# Crystals that contain niobium: elastic constants C12

This table brings together 14 crystals that contain niobium and reports their elastic constants C12, which we compute with MACE-MPA-0 in MACE 0.3.16. The mean atomic mass in the table follows from the formula and not from the calculations. Some of these crystals exist only on paper, and calculations of this kind do not show whether all of them can be made.

```
crystal,structure,mean atomic mass (u),C12 (GPa)
Cs3NbO8,I-42m,51.6,21
Li2NbOsN6,R-3,38.1,31
Li2NbCr3O8,R-3m,27.9,76
BaNaNbSnO6,F-43m,46.8,80
Ba2SrNb3O9,P-3m1,52.3,106
YNbC2,R-3m,51.5,120
NbMo,CsCl type,94.4,146
Nb6AlSiC4,P-6m2,55.0,150
Nb2Al3Co3,P-4m2,55.4,153
NbAlMo,P3m1,71.9,154
Nb2MnB2,P4/mbm,52.5,163
TaNb3N4,Pm-3m,64.5,194
HfNbCN,P4/mmm,74.4,250
NbN,WC type,53.5,278
```

NbN has the highest elastic constant C12 in the table, 278 GPa, and Cs3NbO8 the lowest, 21 GPa. A higher elastic constant C12 usually goes with a higher mean atomic mass, although the trend is not strict. NbN and NbMo run against this trend: NbN has the higher elastic constant C12 (278 GPa against 146 GPa), yet its mean atomic mass is lower, 53.5 u against 94.4 u. A mean elastic constant C12 of 71 GPa characterizes the 4 crystals that contain oxygen, while the remaining crystals average 164 GPa.